### Computed density, minimum direct gap and mean nearest-neighbour distance in crystals of three elements

Using GPAW with r2SCAN+D3(BJ), I calculated the density, minimum direct gap and mean nearest-neighbour distance of 18 crystals of three elements, as listed below. The mean atomic mass was not a result of the calculations but followed from the formula.

| crystal | mean atomic mass (u) | density (g/cm³) | minimum direct gap (eV) | mean nearest-neighbour distance (Å) |
|---|---|---|---|---|
| In5BiTe9 (Cm) | 129 | 6.64 | 0.654 | 2.90 |
| Ga3SbAs2 (I-4m2) | 80 | 5.45 | 0.594 | 2.49 |
| SnPbI6 (R3) | 136 | 5.34 | 1.028 | 2.93 |
| Ag3AuCl4 (P-43m) | 83 | 5.21 | 1.021 | 2.58 |
| InAlSb2 (P-4m2) | 96 | 5.08 | 1.106 | 2.71 |
| ZrHfS4 (P3m1) | 66 | 4.84 | 1.857 | 2.55 |
| Ga2SeS (C2/m) | 63 | 4.50 | 1.668 | 2.37 |
| Cs3AuTe (P6_3/mmc) | 145 | 3.94 | 2.315 | 3.70 |
| InCuCl4 (C2/m) | 53 | 3.92 | 0.944 | 2.51 |
| AlInP2 (P3m1) | 51 | 3.72 | 2.099 | 2.41 |
| RbLiSe (P4/nmm) | 57 | 3.67 | 3.136 | 2.91 |
| MgTiSe3 (P4mm) | 62 | 3.61 | 1.294 | 2.44 |
| Al2SbP (P3m1) | 52 | 3.52 | 0.799 | 2.45 |
| Mg2SbI (R3m) | 74 | 3.48 | 0.734 | 2.75 |
| Al2SeS (P-3m1) | 41 | 2.94 | 2.726 | 2.38 |
| Al4AsP3 (P3m1) | 34 | 2.74 | 2.565 | 2.38 |
| LiMgN (half-Heusler) | 15 | 2.49 | 3.195 | 2.14 |
| TiCl2F2 (Cmmm) | 31 | 2.33 | 1.580 | 2.06 |

There was a general tendency for a higher mean atomic mass to go with a larger mean nearest-neighbour distance. Ga3SbAs2 and RbLiSe did not fit this. The mean atomic mass of Ga3SbAs2 was higher (80 u against 57 u), but its mean nearest-neighbour distance was smaller, 2.49 Å against 2.91 Å. Another exception was Ga2SeS. Its mean atomic mass of 63 u was higher than the 52 u of Al2SbP, but its mean nearest-neighbour distance, 2.37 Å, was smaller than the 2.45 Å of Al2SbP. In terms of mean nearest-neighbour distance, Cs3AuTe was at the top with 3.70 Å and TiCl2F2 at the bottom with 2.06 Å.